Calculated density and mean nearest-neighbour distance of crystals that contain tungsten

For 8 crystals that contain tungsten, the density and mean nearest-neighbour distance were calculated in VASP with PBE. The results are tabulated here. The mean atomic mass requires no calculation beyond the formula.

| crystal | mean atomic mass (u) | density (g/cm³) | mean nearest-neighbour distance (Å) |
|---|---|---|---|
| NbW4 (C2/m) | 165.7 | 16.713 | 2.7512 |
| CrW3 (Fm-3m) | 150.9 | 16.572 | 2.6980 |
| Pd2W3Si3Ge (Fmm2) | 102.4 | 11.277 | 2.5877 |
| Ti3Zn4W3 (Amm2) | 95.7 | 10.284 | 2.4950 |
| La2WS6 (R-3) | 72.7 | 5.393 | 2.4911 |
| HfWC2 (R-3m) | 96.6 | 14.136 | 2.2288 |
| HfWN2 (P-6) | 97.6 | 13.893 | 2.1012 |
| NbRu2WO8 (P2/m) | 50.6 | 7.435 | 1.9909 |

A higher mean atomic mass mostly goes with a larger mean nearest-neighbour distance in this table. HfWN2 has a higher mean atomic mass than Ti3Zn4W3 (97.6 u against 95.7 u). Its mean nearest-neighbour distance is nevertheless smaller: 2.1012 Å against 2.4950 Å. NbRu2WO8 sits at the bottom in mean nearest-neighbour distance with 1.9909 Å. NbW4 sits at the top with 2.7512 Å.